# Computed maximum gap near the Fermi level and substitution energy for a set of aluminium-doped crystals

For 16 aluminium-doped crystals, the maximum gap near the Fermi level and substitution energy were calculated with PBE+D3(BJ), using GPAW. The table collects the results.

| crystal | crystal structure | defect | max. gap near the Fermi level (eV) | substitution energy (eV) |
|---|---|---|---|---|
| SnSeS | Cm | Al-doped, cell of 24 atoms | 0.515 | -0.492 |
| WMoSe4 | P-6m2 | Al-doped, cell of 24 atoms | 0.617 | 2.913 |
| SnS2 | CdI2 type | Al-doped, −1.2% biaxial strain in the (0001) plane, cell of 27 atoms | 1.051 | -0.460 |
| GaInSe2 | P3m1 | Al-doped, cell of 32 atoms | 0.393 | -0.209 |
| ZrSnS4 | P3m1 | Al-doped, cell of 24 atoms | 0.478 | -0.395 |
| In4TeSe2S | P3m1 | Al-doped, cell of 32 atoms | 0.311 | -0.260 |
| MoSe2 | P6_3/mmc | Al-doped, +3% biaxial strain in the (0001) plane, cell of 24 atoms | 0.521 | 2.554 |
| WMoTe2S2 | P-6m2 | Al-doped, cell of 24 atoms | 0.460 | 1.927 |
| GaIn3Te2Se2 | P3m1 | Al-doped, cell of 32 atoms | 0.254 | -0.217 |
| Ga3InSe3S | P3m1 | Al-doped, cell of 32 atoms | 0.793 | -0.621 |
| CdCl2 | R-3m | Al-doped, cell of 36 atoms | 3.294 | 0.548 |
| Ga4TeSe3 | P3m1 | Al-doped, cell of 32 atoms | 0.470 | 0.020 |
| MoSeS | P-6m2 | Al-doped, cell of 24 atoms | 0.560 | 2.825 |
| CdHgBr4 | P-4m2 | Al-doped, +2% biaxial strain in the (001) plane, cell of 24 atoms | 1.500 | 0.126 |
| GaIn3Se2S2 | P3m1 | Al-doped, −3% biaxial strain in the (0001) plane, cell of 32 atoms | 1.225 | -0.223 |
| ZrSn2Se5S | P3m1 | Al-doped, cell of 36 atoms | 0.255 | -0.366 |

Al-doped CdCl2 has the largest maximum gap near the Fermi level in the table, 3.294 eV, and Al-doped GaIn3Te2Se2 has the smallest, at 0.254 eV. No clear connection between the maximum gap near the Fermi level and the substitution energy appears among these crystals.

For the maximum gap near the Fermi level, the mean is 0.538 eV over the 11 crystals that contain selenium and 1.357 eV over all others. Al-doped SnSeS and Al-doped MoSe2 have nearly the same maximum gap near the Fermi level, 0.515 eV and 0.521 eV, but clearly different substitution energies: -0.492 eV and 2.554 eV. The energies below are for neutral defects, measured against the pure elements as the source and sink of atoms.